Here are 11 crystals of space group R3m. We calculated their density and mean nearest-neighbour distance with SevenNet-0, using SevenNet 0.13.0. The mean atomic mass is here for reference. It's fixed by the formula, not computed.

\begin{tabular}{lrrr}
\hline
crystal & density (g/cm³) & mean atomic mass (u) & mean nearest-neighbour distance (Å) \\
\hline
MgSiN2 & 2.995 & 20 & 1.801 \\
BiFeO3 & 7.672 & 63 & 2.011 \\
ScZnInO4 & 5.250 & 41 & 2.055 \\
Al3In2P4N & 3.618 & 45 & 2.285 \\
AlGa4As4N & 4.811 & 62 & 2.324 \\
MgRuBiP & 6.749 & 91 & 2.513 \\
AlInAs2 & 4.561 & 73 & 2.528 \\
NiSnSb2 & 6.077 & 105 & 2.530 \\
AlAuAsI & 6.287 & 106 & 2.548 \\
GaIn6As7 & 5.283 & 92 & 2.636 \\
In2Pd & 8.802 & 112 & 2.778 \\
\hline
\end{tabular}

Put the mean nearest-neighbour distance next to the mean atomic mass. Mostly, when one goes up, so does the other. Here's an exception. The mean nearest-neighbour distance of Al3In2P4N, 2.285 Å, is larger than the 2.011 Å of BiFeO3. Even so, the mean atomic mass of Al3In2P4N is lower: 45 u, where BiFeO3 has 63 u. For the mean nearest-neighbour distance, the two ends are In2Pd at 2.778 Å and MgSiN2 at 1.801 Å.